Ionisation energy, electron affinity and minimum direct gap of sheets that contain chlorine

The table holds calculated ionisation energy, electron affinity and minimum direct gap for 13 sheets that contain chlorine. The method was HSE06@PBE, and the program was GPAW. The crystal structures were relaxed beforehand with r2SCAN+D3(BJ).

\begin{tabular}{lrrrr}
\hline
crystal & form & ionisation energy (eV) & electron affinity (eV) & minimum direct gap (eV) \\
\hline
AgBiCl2O & single layer & 6.0 & 3.464 & 2.61 \\
Cd2I3Cl & 2 layers & 6.9 & 3.927 & 2.96 \\
GaTeCl & 2 layers & 7.0 & 3.922 & 3.20 \\
Bi2BrClO2 & 2 layers & 7.9 & 4.552 & 3.91 \\
ZnGeCl6 & single layer & 8.7 & 4.656 & 4.05 \\
Cd3Br4Cl2 & 2 layers & 8.1 & 3.785 & 4.42 \\
CdCl2 & 2 layers & 8.9 & 3.800 & 5.11 \\
MgCd2Cl6 & 3 layers & 8.9 & 3.612 & 5.30 \\
Zn3CdCl8 & single layer & 8.7 & 3.007 & 5.78 \\
Mg3ICl5 & single layer & 7.9 & 1.766 & 6.15 \\
YCl3 & 2 layers & 9.3 & 2.833 & 6.44 \\
AlCl3 & 3 layers & 8.8 & 1.989 & 6.85 \\
AlClO & 2 layers & 8.9 & 1.396 & 7.61 \\
\hline
\end{tabular}

There is a trend. A larger minimum direct gap tends to go with a higher ionisation energy. The trend has exceptions. One is Mg3ICl5. Its minimum direct gap is 6.15 eV, above the 4.05 eV of ZnGeCl6. But its ionisation energy, 7.9 eV, is lower than the 8.7 eV of ZnGeCl6.